What this table holds is the maximum atomic spin moment, outward shift of the neighbours and maximum shift of a host atom of 10 strontium vacancies. None of it is measured: every value comes from PBE calculations run in VASP.

```
crystal      crystal structure                                                               defect  max. spin moment of an atom (μB)  mean outward shift of neighbours (Å)  max. shift of a host atom (Å)
Sr2Li2Mg2O5              P-3m1                                         Sr vacancy, cell of 32 atoms                               0.2                                  0.16                          0.190
SrHfFe2O6                   R3                                         Sr vacancy, cell of 39 atoms                               3.7                                  0.03                          0.316
SrTiO3        cubic perovskite                                         Sr vacancy, cell of 34 atoms                               0.1                                  0.07                          0.086
SrHfMoO6                 F-43m                                         Sr vacancy, cell of 35 atoms                               0.1                                  0.09                          0.111
Sr2TiO4                   Fmmm  Sr vacancy, −2% biaxial strain in the (110) plane, cell of 34 atoms                               0.2                                  0.12                          0.241
Sr2ZrSnO6                 I4/m                                         Sr vacancy, cell of 29 atoms                               0.2                                  0.13                          0.271
Sr2VCrO6                 Fm-3m                                         Sr vacancy, cell of 39 atoms                               2.1                                  0.03                          0.192
Sr3P2O8                   R-3m                           Sr vacancy (6-fold site), cell of 51 atoms                               0.1                                  0.08                          0.111
Sr2SnS4                   Ama2                           Sr vacancy (6-fold site), cell of 27 atoms                               0.3                                  0.27                          0.690
Sr2NbRuO6                 I4/m                                         Sr vacancy, cell of 29 atoms                               1.2                                  0.04                          0.267
```

There is a tendency here: where the maximum atomic spin moment is larger, the maximum shift of a host atom is usually larger too. Compare the Sr vacancy in Sr2VCrO6 with the Sr vacancy in Sr2ZrSnO6. The maximum atomic spin moment is larger for the Sr vacancy in Sr2VCrO6 (2.1 μB against 0.2 μB), but the maximum shift of a host atom of the Sr vacancy in Sr2VCrO6 is smaller (0.192 Å against 0.271 Å).